# Results for crystals of space group Pn-3m: density and volume per atom

In the table that follows, 8 crystals of space group Pn-3m are listed together with their density and volume per atom. These values were not measured but calculated, with PBE in the unnamed plane-wave code. The column with the mean atomic mass did not come from the calculations but from the formulas. Measured volumes are usually slightly smaller than those from PBE, so the calculated densities tended to be slightly too low.

| crystal | density (g/cm³) | mean atomic mass (u) | volume per atom (Å³) |
|---|---|---|---|
| Ba2Re | 5.93 | 153.62 | 42.98 |
| GaSb2 | 4.93 | 104.41 | 35.14 |
| Cd2S | 4.09 | 85.63 | 34.80 |
| Au2W | 9.88 | 192.59 | 32.38 |
| BeTl2 | 8.16 | 139.26 | 28.35 |
| B2Te | 4.19 | 49.74 | 19.71 |
| HfSi2B2 | 4.94 | 51.26 | 17.22 |
| BeS2 | 2.36 | 24.38 | 17.14 |

The values of the volume per atom spanned the range between BeS2, with 17.14 Å³, and Ba2Re, with 42.98 Å³. The volume per atom and the mean atomic mass went largely together: a larger volume per atom usually came with a higher mean atomic mass. This did not hold for GaSb2 and Au2W. The volume per atom of GaSb2 was larger (35.14 Å³ against 32.38 Å³), while its mean atomic mass was lower (104.41 u against 192.59 u). The tendency was likewise broken by Cd2S when set beside BeTl2. Its volume per atom was larger, 34.80 Å³ as opposed to 28.35 Å³ for BeTl2, while its mean atomic mass was lower, 85.63 u as opposed to 139.26 u.